# Data for crystals that contain molybdenum: calculated bulk modulus, formation energy, volume per atom and density

The table below lists the bulk modulus, formation energy, volume per atom and density of 6 crystals that contain molybdenum. All values were calculated with PBEsol in GPAW.

| crystal | bulk modulus (GPa) | formation energy (eV/atom) | volume per atom (Å³) | density (g/cm³) |
|---|---|---|---|---|
| MoPb2 (P6_222) | 107.04 | 0.630 | 21.4 | 13.18 |
| Ba2WMoO6 (Fm-3m) | 189.86 | −2.491 | 13.0 | 8.28 |
| Mo2AsP (Pmm2) | 216.85 | −0.522 | 15.0 | 8.24 |
| TaNbMo (P3m1) | 217.32 | −0.086 | 16.7 | 12.24 |
| WMoSi4 (P2) | 227.96 | −0.473 | 13.3 | 8.15 |
| Nb3MoN4 (Pm-3m) | 342.62 | −0.963 | 10.3 | 8.68 |

The volume per atom and the formation energy tend to go together here. Where the volume per atom is larger, the formation energy is mostly higher as well. Ba2WMoO6 and Nb3MoN4 show an exception. The volume per atom is larger for Ba2WMoO6 (13.0 Å³, against 10.3 Å³ for Nb3MoN4), yet the formation energy of Ba2WMoO6 is lower: −2.491 eV/atom against −0.963 eV/atom. The highest formation energy in the table belongs to MoPb2 (0.630 eV/atom). The lowest formation energy belongs to Ba2WMoO6 (−2.491 eV/atom).